VASP was used to calculate density of states near the Fermi level, maximum atomic spin moment, distance to the site's neighbours and substitution energy at the PBEsol level for 9 copper-doped crystals that contain nickel, and the table reports the values obtained.

| crystal | crystal structure | defect | DOS within 0.4 eV of the Fermi level (states/eV per atom) | max. spin moment of an atom (μB) | mean distance to neighbours (Å) | substitution energy (eV) |
|---|---|---|---|---|---|---|
| MnNiSb | half-Heusler | Cu-doped, cell of 24 atoms | 0.3 | 3.7 | 2.573 | 0.9 |
| Fe2CoNi3B6 | Amm2 | Cu-doped, cell of 24 atoms | 0.5 | 1.1 | 2.168 | 1.3 |
| Cr2NiO4 | spinel | Cu-doped, cell of 28 atoms | 0.5 | 2.6 | 1.973 | -0.2 |
| MnGaNi | P6_3/mmc | Cu-doped, cell of 36 atoms | 0.6 | 3.1 | 2.652 | 0.1 |
| CoNiO2 | R-3m | Cu-doped, cell of 28 atoms | 0.7 | 0.5 | 1.973 | 1.7 |
| FeCo3Ni3Pt | P-4m2 | Cu-doped, cell of 32 atoms | 1.1 | 2.7 | 2.555 | 0.1 |
| MnNi3 | Cu3Au type | Cu-doped, cell of 32 atoms | 1.1 | 3.0 | 2.476 | 0.6 |
| AlCo2Ni | I4/mmm | Cu-doped, cell of 32 atoms | 1.2 | 1.1 | 2.508 | 0.5 |
| Fe2Ni | CdI2 type | Cu-doped, cell of 27 atoms | 1.3 | 2.4 | 2.453 | 0.3 |

On the whole, distance to the site's neighbours follows maximum atomic spin moment. Entries with a larger maximum atomic spin moment mostly show a larger distance to the site's neighbours. Cu-doped Cr2NiO4 and Cu-doped AlCo2Ni deviate from this tendency. Cu-doped Cr2NiO4 has the larger maximum atomic spin moment of the two (2.6 μB against 1.1 μB), yet its distance to the site's neighbours is smaller than that of Cu-doped AlCo2Ni (1.973 Å against 2.508 Å). The 3 crystals that contain manganese have a mean distance to the site's neighbours of 2.567 Å. The others have a mean of 2.272 Å.

The energies listed are those of neutral defects, where atoms are exchanged with the pure elements.